**Calculated band gaps of crystals of three elements**

For 12 crystals of three elements, the band gaps are given in the following table. The values were obtained from calculations with mBJ in VASP. The structures were not relaxed in these calculations. They had already been relaxed with PBEsol. It should be kept in mind that the mean atomic mass follows from the formula and is not a result of the calculations.

| crystal | structure | mean atomic mass (u) | band gap (eV) |
|---|---|---|---|
| Hf5GeN8 | Pm | 76.94 | 2.333 |
| Ce2HfO6 | P-3m1 | 61.64 | 1.940 |
| TaVO5 | Cm | 44.56 | 2.403 |
| Mg3ZnSe4 | R-3m | 56.77 | 1.965 |
| KCdBi | P4/nmm | 120.16 | 0.233 |
| Ga3Sb2As | I-4m2 | 87.94 | 0.774 |
| TaSbO5 | P2/m | 54.67 | 1.971 |
| ZnGeN2 | P2_1/c | 41.51 | 2.888 |
| Pb2TeSe | P3m1 | 155.24 | 1.343 |
| Y3GeF5 | P-62m | 48.26 | 1.032 |
| ZrTi3O8 | Amm2 | 30.23 | 3.711 |
| Ti3SiO8 | P2/m | 24.97 | 2.516 |

When the crystals are compared in pairs, the one with the larger band gap usually has the lower mean atomic mass. Not all crystals follow the trend, as Hf5GeN8 and Y3GeF5 show. The band gap is larger for Hf5GeN8 (2.333 eV versus 1.032 eV), but the mean atomic mass of Hf5GeN8, 76.94 u, is higher than that of Y3GeF5, 48.26 u. A further exception is found for Pb2TeSe and Ga3Sb2As. The larger band gap is held by Pb2TeSe (1.343 eV against 0.774 eV), yet its mean atomic mass is higher: 155.24 u compared with 87.94 u for Ga3Sb2As. A mean band gap of 2.508 eV is found for the 5 crystals that contain oxygen, and one of 1.510 eV for all the others. The band gap ranges from 0.233 eV for KCdBi to 3.711 eV for ZrTi3O8.